## Point defects in crystals that contain zinc: distance to the site's neighbours, change in volume per atom, maximum atomic spin moment and maximum gap near the Fermi level

Below are the distance to the site's neighbours, change in volume per atom, maximum atomic spin moment and maximum gap near the Fermi level of 7 point defects in crystals that contain zinc. They were calculated with r2SCAN. The program was VASP.

| crystal | crystal structure | defect | mean distance to neighbours (Å) | change in volume (%) | max. spin moment of an atom (μB) | max. gap near the Fermi level (eV) |
|---|---|---|---|---|---|---|
| LiZnPS4 | I-4 | Ge-doped, cell of 35 atoms | 2.20 | 1.2 | 0.1 | 3.093 |
| ZnS | zinc blende | Si-doped, cell of 32 atoms | 2.40 | 1.2 | 0.4 | 1.580 |
| ZnTe | wurtzite | Bi-doped, cell of 36 atoms | 3.06 | 2.8 | 0.3 | 1.276 |
| Zn6WTeN8 | Pm | 6.25% C | 2.04 | 0.6 | 0.3 | 0.895 |
| ZnO | zinc blende | 3.7% N | 1.94 | −0.1 | 0.3 | 0.829 |
| MgZnO2 | P-6m2 | 12.5% N | 2.06 | 0.5 | 0.4 | 0.741 |
| MgZnCdO3 | Cm | 16.7% Ag | 2.19 | −0.5 | 0.3 | 0.632 |

The largest maximum gap near the Fermi level belongs to Ge-doped LiZnPS4. The smallest maximum gap near the Fermi level belongs to MgZnCdO3 with 16.7% Ag. Where the maximum gap near the Fermi level is larger, the change in volume per atom is usually larger too. Ge-doped LiZnPS4 and Bi-doped ZnTe go against this tendency. The maximum gap near the Fermi level of Ge-doped LiZnPS4 is larger, at 3.093 eV against 1.276 eV. Yet its change in volume per atom is smaller, at 1.2 % against 2.8 %. The 3 crystals that contain oxygen have a mean maximum gap near the Fermi level of 0.734 eV. The remaining crystals have a mean of 1.711 eV.